Table of band gaps for crystals that contain oxygen

For 10 crystals that contain oxygen, we report the band gaps as obtained from calculations with optB86b-vdW, run in VASP. The calculations start from crystal structures that had previously been relaxed with PBE+D3(BJ). The mean atomic mass listed here follows from the formula and is therefore independent of the calculations.

```
crystal	band gap (eV)	mean atomic mass (u)
AuO2 (Cmcm)	0.0	76.3
CuO2 (Cmcm)	0.0	31.8
Nb2SeO3 (P3m1)	0.0	52.1
TaNbSeO3 (P31m)	0.0	66.8
AuHO (Aem2)	0.2	71.3
Tl2O (R-3m)	0.4	141.6
NbI2O (C2)	0.8	90.7
AgNO2 (Imm2)	1.3	38.5
GeO2 (P4_2/nmc)	2.1	34.9
Ta2Mo2O11 (R-3m)	2.6	48.7
```

There is no evident connection between the mean atomic mass and the band gap of the crystals listed here.